The table lists the lattice parameter a and density of states near the Fermi level of 11 crystals of space group P3m1 that contain nitrogen, calculated at the PBEsol level with VASP. Values of the mean atomic mass follow from the formula of each crystal and are not calculation results.

```
crystal,a (Å),DOS within 0.2 eV of the Fermi level (states/eV per atom),mean atomic mass (u)
NbCrRu2N4,2.89,0.816,50
ZrTaCN,3.06,0.711,75
VWN2,2.98,0.684,66
TiV2MoN4,2.78,0.508,38
Ti2NiCN2,3.00,0.507,32
TiNbV2N4,3.47,0.458,37
Zr2MoCN2,3.19,0.401,53
ZrW2MoN4,2.88,0.361,76
V2WCN2,2.79,0.246,54
AlGa2SbN2,3.13,0.204,53
InB3N4,2.75,0.163,25
```

Within this table, no clear relation between the mean atomic mass and the density of states near the Fermi level is apparent. The highest density of states near the Fermi level in the table, 0.816 states/eV per atom, belongs to NbCrRu2N4, and the lowest, 0.163 states/eV per atom, to InB3N4.